**Data on band gap and volume per atom for crystals of three elements**

Using SIESTA 5.4.2 with WC, we calculated the band gap and volume per atom of 9 crystals of three elements, and the results are collected in the table.

| crystal | structure | band gap (eV) | volume per atom (Å³) |
|---|---|---|---|
| MgSnAs2 | I-42d | 0.413 | 28.137 |
| AlGa7Au4 | Amm2 | 0.000 | 19.044 |
| KAlGe | P4/nmm | 0.000 | 25.163 |
| Zr2NbO6 | P-3m1 | 0.000 | 10.676 |
| Si3Se2O4 | C2 | 2.369 | 17.613 |
| NaReO4 | I4_1/a | 3.514 | 13.736 |
| AlAgS2 | P3m1 | 1.728 | 18.199 |
| YPt2Si2 | P4/nmm | 0.000 | 17.121 |
| CdNiSb4 | P2_1/c | 0.000 | 23.737 |

No clear relation between volume per atom and band gap appears in this table. At 28.137 Å³, the volume per atom of MgSnAs2 is the largest listed. Zr2NbO6 sits at the other end with 10.676 Å³. Of the entries, 3 contain oxygen. Their mean volume per atom is 14.008 Å³, against 21.900 Å³ for the remainder.